Poisson's ratio and formation energy computed for crystals that contain chlorine

The table lists the Poisson's ratio and formation energy of 8 crystals that contain chlorine, calculated with PBE+D3(BJ) in SIESTA.

```
crystal	structure	Poisson's ratio	formation energy (eV/atom)
Mg2AsCl	R3m	0.357	-0.846
Mg2PCl	R3m	0.357	-0.871
LiAgCl2	R-3m	0.351	-1.317
CsSnI2Cl	Pmmm	0.328	-1.482
KSr2AsCl2	P-6m2	0.289	-1.931
Cs2CdCl4	I4/mmm	0.337	-1.969
Cs2CdCl2F2	I4/mmm	0.349	-2.270
KCl	rock salt	0.281	-2.288
```

Crystals with a higher formation energy mostly have a higher Poisson's ratio as well. The tendency does not hold for CsSnI2Cl and Cs2CdCl2F2. Although CsSnI2Cl has a higher formation energy (-1.482 eV/atom against -2.270 eV/atom), its Poisson's ratio of 0.328 is lower than the 0.349 of Cs2CdCl2F2.